The following table contains calculated mean nearest-neighbour distance and density for 9 crystals that contain molybdenum. The calculations used PBE as implemented in VASP. Values of the mean atomic mass were not calculated but follow from the composition stated in the formula. The calculations do not indicate which of these crystals can actually be made, and certain of them have been described only in theory.

```
crystal    structure  mean nearest-neighbour distance (Å)  mean atomic mass (u)  density (g/cm³)
W2MoSiC2        Amm2                                 2.26                  86.0           11.598
AlW2Mo          Imm2                                 2.68                 122.7           12.956
HfMoN2          P3m1                                 2.21                  75.6           11.385
Ti4Mo2CN       P-3m1                                 2.29                  51.2            6.349
CaHfMoO6       F-43m                                 2.03                  45.6            5.441
W4Mo            Fmmm                                 2.75                 166.3           17.152
TaW2MoCN3       P3m1                                 2.18                  87.3           13.805
TaMoAs3         C2/m                                 2.56                 100.3            9.093
InMo       CsCl type                                 2.87                 105.4            9.607
```

The highest and lowest values of the density are those of W4Mo (17.152 g/cm³) and CaHfMoO6 (5.441 g/cm³). The mean atomic mass and the density tend to increase together across the table. TaMoAs3 and W2MoSiC2 are one exception. TaMoAs3 has the higher mean atomic mass of the two, 100.3 u compared with 86.0 u, while its density, 9.093 g/cm³, is lower than that of W2MoSiC2, 11.598 g/cm³. Density is the ratio of mean atomic mass to volume per atom, so the larger volume per atom of TaMoAs3 (18.323 Å³, against 12.306 Å³ for W2MoSiC2) makes it the less dense crystal in spite of its heavier atoms. For the 4 crystals that contain tungsten, the density averages 13.878 g/cm³. The remaining crystals average 8.375 g/cm³.